## Elastic constant C33, transverse speed of sound and minimum optical phonon frequency of crystals of four elements

This table lists elastic constant C33, transverse speed of sound and minimum optical phonon frequency for 11 crystals of four elements, all calculated with PET-MAD-S 1.6 in UPET.

| crystal | structure | C33 (GPa) | transverse speed of sound (km/s) | min. optical phonon at Γ (cm⁻¹) |
|---|---|---|---|---|
| Ga3InSb2P2 | R3m | 120 | 2.55 | 43 |
| ScAl2InN4 | I-4 | 212 | 4.23 | 192 |
| Ta2NbW2C5 | R-3m | 416 | 3.25 | 60 |
| SnPb5TeSe5 | P3m1 | 63 | 1.70 | 17 |
| Nb4Si2CN | P-3m1 | 358 | 3.93 | 116 |
| Al2GaIn2P5 | R3m | 147 | 3.22 | 44 |
| Zr3WMo2N6 | P3m1 | 553 | 4.00 | 76 |
| LuAlGa2S6 | R3 | 137 | 2.60 | 71 |
| GeSnSeS | P4/mmm | 128 | 2.34 | -169 |
| Zr10AlGaPb6 | P-31m | 165 | 2.51 | 52 |
| BaIn2AgIr | I4mm | 92 | 1.55 | 65 |

Roughly speaking, crystals with a higher elastic constant C33 tend to have a higher transverse speed of sound too. One exception is Ta2NbW2C5 against ScAl2InN4: Ta2NbW2C5 has the higher elastic constant C33 (416 GPa versus 212 GPa), but its transverse speed of sound is lower, 3.25 km/s versus 4.23 km/s. If you split off the 3 crystals that contain nitrogen, their average transverse speed of sound is 4.05 km/s, compared with 2.46 km/s for the others. The range of transverse speed of sound runs from 1.55 km/s for BaIn2AgIr up to 4.23 km/s for ScAl2InN4. Any phonon frequency listed below zero is really an imaginary frequency. When that shows up, we read it as the structure not being stable in this form.